This table covers 8 crystals of space group C222. It gives their Young's modulus, transverse speed of sound, density and Poisson's ratio, calculated with SevenNet-l3i5. The program was SevenNet.

```
crystal      Young's modulus (GPa)  transverse speed of sound (km/s)  density (g/cm³)  Poisson's ratio
NiAuSn8                       23.5                             1.014              8.1           0.4146
CoCuSn8                       27.6                             1.142              7.5           0.4124
GaInSb2                       43.7                             1.548              6.8           0.3462
ZrTi2NbO8                     88.7                             2.693              4.3           0.4094
Ti3NbO8                       97.9                             2.914              4.1           0.3944
Hf2CoNi3Si4                  148.5                             2.504              8.6           0.3759
Zr2CoNi3Si4                  156.1                             2.997              6.4           0.3594
HfTi3Si8                     168.4                             3.519              5.2           0.3159
```

The transverse speed of sound ranges from 1.014 km/s for NiAuSn8 to 3.519 km/s for HfTi3Si8. As a rule, the transverse speed of sound is higher where the Young's modulus is higher. The rule is not strict. An exception: Hf2CoNi3Si4 has a higher Young's modulus than ZrTi2NbO8 (148.5 GPa against 88.7 GPa). Its transverse speed of sound is lower all the same (2.504 km/s against 2.693 km/s). The mean transverse speed of sound is 3.042 km/s for the 3 crystals that contain titanium, and 1.841 km/s for the rest.